Values of minimum direct gaps were computed with PBE+D3(BJ) in CP2K 2026.2 for 9 crystals that contain tellurium. They are listed below. Values of the mean atomic mass follow from the composition and were not obtained from the calculations.

| crystal | structure | mean atomic mass (u) | minimum direct gap (eV) |
|---|---|---|---|
| TeO2 | P4_32_12 | 53.20 | 2.5 |
| LiAlTe2 | I-42d | 72.28 | 2.3 |
| SiTeO4 | Cmmm | 36.61 | 1.0 |
| K2Te3 | Pnma | 92.20 | 0.7 |
| Al2GaIn9Te3Se9 | P31m | 93.78 | 0.5 |
| P2Te3 | Pnma | 88.95 | 0.4 |
| AlGaIn2Te2Se2 | Pm | 92.44 | 0.2 |
| Bi2Sb2Te3Se3 | R3m | 128.12 | 0.2 |
| Bi2Te2S | R-3m | 141.04 | 0.1 |

The minimum direct gap is largest for TeO2 (2.5 eV) and smallest for Bi2Te2S (0.1 eV). Crystals with a higher mean atomic mass mostly have a smaller minimum direct gap. This does not hold for TeO2 and SiTeO4: TeO2 has the higher mean atomic mass of the two, 53.20 u compared with 36.61 u, while its minimum direct gap of 2.5 eV is larger than the 1.0 eV of SiTeO4. Separating the 3 crystals that contain selenium from the others gives mean minimum direct gaps of 0.3 eV and 1.2 eV, respectively.